The volume per atom and degree of spin polarisation near the Fermi level of crystals that contain iron

For 8 crystals that contain iron, the following table gives the volume per atom and degree of spin polarisation near the Fermi level as calculated with PBEsol in SIESTA.

```
crystal,structure,volume per atom (Å³),degree of spin polarisation (%)
Fe2Co3Pt3,P4mm,12.552,40.03
FeNi,WC type,10.747,47.85
FeCoNi2B2,Fmm2,8.588,36.91
FeCo7,P4/mmm,10.522,66.44
LiFeS2,P-3m1,13.862,98.86
LiFePd2O4,C2/m,10.122,19.04
FeMo,CsCl type,13.215,45.22
Fe5Pt3,Im-3m,13.266,78.27
```

LiFeS2 has the largest volume per atom in the table, 13.862 Å³, and FeCoNi2B2 has the smallest, 8.588 Å³. Where the volume per atom is larger, the degree of spin polarisation near the Fermi level is mostly higher too. The tendency does not hold for Fe2Co3Pt3 and FeCo7. With 12.552 Å³ against 10.522 Å³, Fe2Co3Pt3 has the larger volume per atom, yet its degree of spin polarisation near the Fermi level is lower: 40.03 % against 66.44 %. FeMo and Fe5Pt3 have nearly the same volume per atom, 13.215 Å³ and 13.266 Å³, but their degree of spin polarisation near the Fermi level differs clearly: 45.22 % against 78.27 %. The mean volume per atom is 10.554 Å³ among the 3 crystals that contain cobalt and 12.242 Å³ among the others.